The values of maximum atomic spin moments below were calculated, not measured. They cover 7 crystals that contain palladium and were obtained with revTPSS in VASP. Structure relaxation was done separately, with r2SCAN. The mean atomic mass column is derived from the formula alone.

```
crystal      structure  max. spin moment of an atom (μB)  mean atomic mass (u)
Li3Fe3PdO8        R-3m                               4.0                  28.2
Co3Pd2RuSi3       Amm2                               1.2                  63.9
Fe3Co2Pd         P-3m1                               2.9                  65.3
CoNi12PdPt2       Fmm2                               1.9                  78.7
MnCoPd6         P4/mmm                               4.0                  94.0
Fe3Pd3Pt2        P-4m2                               3.1                 109.6
MnFe2PdPt2      P4/mmm                               3.7                 110.5
```

In these data, the maximum atomic spin moment does not follow the mean atomic mass in any clear way. The mean maximum atomic spin moment is 2.5 μB among the 4 crystals that contain cobalt. It is 3.6 μB among the others.